With r2SCAN in the unnamed code, the effective electron mass and formation energy were calculated for 10 crystals of three elements. The table collects the results. The column for mean atomic mass comes straight from the formula of each crystal, not from the calculations.

```json
[
  {"crystal": "Rb2KBi", "structure": "F-43m", "mean atomic mass (u)": 104.75, "electron mass (mₑ)": 0.103, "formation energy (eV/atom)": -0.4865},
  {"crystal": "La3Au3As4", "structure": "I-43d", "mean atomic mass (u)": 130.73, "electron mass (mₑ)": 0.196, "formation energy (eV/atom)": -1.0657},
  {"crystal": "Sc4S3O3", "structure": "P2/m", "mean atomic mass (u)": 32.40, "electron mass (mₑ)": 0.240, "formation energy (eV/atom)": -2.6815},
  {"crystal": "Cd2Sb2O7", "structure": "C2/m", "mean atomic mass (u)": 52.76, "electron mass (mₑ)": 0.277, "formation energy (eV/atom)": -1.3653},
  {"crystal": "MgSb2O6", "structure": "C2/m", "mean atomic mass (u)": 40.42, "electron mass (mₑ)": 0.316, "formation energy (eV/atom)": -1.7428},
  {"crystal": "Si4PbC5", "structure": "P3m1", "mean atomic mass (u)": 37.96, "electron mass (mₑ)": 0.386, "formation energy (eV/atom)": 0.1737},
  {"crystal": "LuGaO3", "structure": "R-3c", "mean atomic mass (u)": 58.54, "electron mass (mₑ)": 0.395, "formation energy (eV/atom)": -2.8805},
  {"crystal": "LaHS", "structure": "P4/nmm", "mean atomic mass (u)": 57.33, "electron mass (mₑ)": 0.442, "formation energy (eV/atom)": -1.8093},
  {"crystal": "Zr3HfO8", "structure": "P1", "mean atomic mass (u)": 48.35, "electron mass (mₑ)": 1.537, "formation energy (eV/atom)": -3.7431},
  {"crystal": "NbAlO4", "structure": "Cmc2_1", "mean atomic mass (u)": 30.65, "electron mass (mₑ)": 2.395, "formation energy (eV/atom)": -2.8607}
]
```

Across the table, a smaller effective electron mass is mostly found in crystals whose formation energy is higher. One exception is Si4PbC5: its formation energy is higher than that of Sc4S3O3 (0.1737 eV/atom against -2.6815 eV/atom), yet its effective electron mass is larger, at 0.386 mₑ against 0.240 mₑ.

A mean formation energy of -2.5457 eV/atom is found for the 6 crystals that contain oxygen, and one of -0.7970 eV/atom for all others. Of all entries, Si4PbC5 has the highest formation energy (0.1737 eV/atom) and Zr3HfO8 the lowest (-3.7431 eV/atom).